Exercise: maximum zone-centre phonon frequency without LO shift, volume per atom and band gap for a set of crystals of space group P-42m

In the table, 8 crystals of space group P-42m appear with their maximum zone-centre phonon frequency without LO shift, volume per atom and band gap. Each value was calculated with r2SCAN in VASP 6.6.1.

| crystal | max. phonon at Γ, no LO shift (cm⁻¹) | volume per atom (Å³) | band gap (eV) |
|---|---|---|---|
| Hg4TeSe2S | 224.4 | 30.2 | 0.000 |
| In4SbAs2P | 286.5 | 29.4 | 0.000 |
| AlGaIn2As4 | 338.9 | 25.5 | 0.737 |
| Al4SbAs2P | 400.6 | 23.8 | 0.952 |
| Ga4SbAs2P | 329.1 | 23.5 | 0.511 |
| Al4SbAsP2 | 409.3 | 23.1 | 0.890 |
| YAl2GaN4 | 715.0 | 12.4 | 2.293 |
| ScAl2GaN4 | 717.9 | 11.7 | 3.470 |

In this set, the volume per atom ranged from 11.7 Å³ for ScAl2GaN4 to 30.2 Å³ for Hg4TeSe2S. The table showed a tendency for the volume per atom to be smaller in crystals whose maximum zone-centre phonon frequency without LO shift was higher. One exception was AlGaIn2As4. Its maximum zone-centre phonon frequency without LO shift of 338.9 cm⁻¹ was higher than the 329.1 cm⁻¹ of Ga4SbAs2P, but its volume per atom of 25.5 Å³ was larger than the 23.5 Å³ of Ga4SbAs2P. The 5 crystals that contain aluminium had a mean volume per atom of 19.3 Å³, against 27.7 Å³ for the rest. The values Al4SbAs2P 23.8 Å³, Ga4SbAs2P 23.5 Å³, In4SbAs2P 29.4 Å³ showed that the volume per atom did not simply rise or fall as one element was taken further down its group.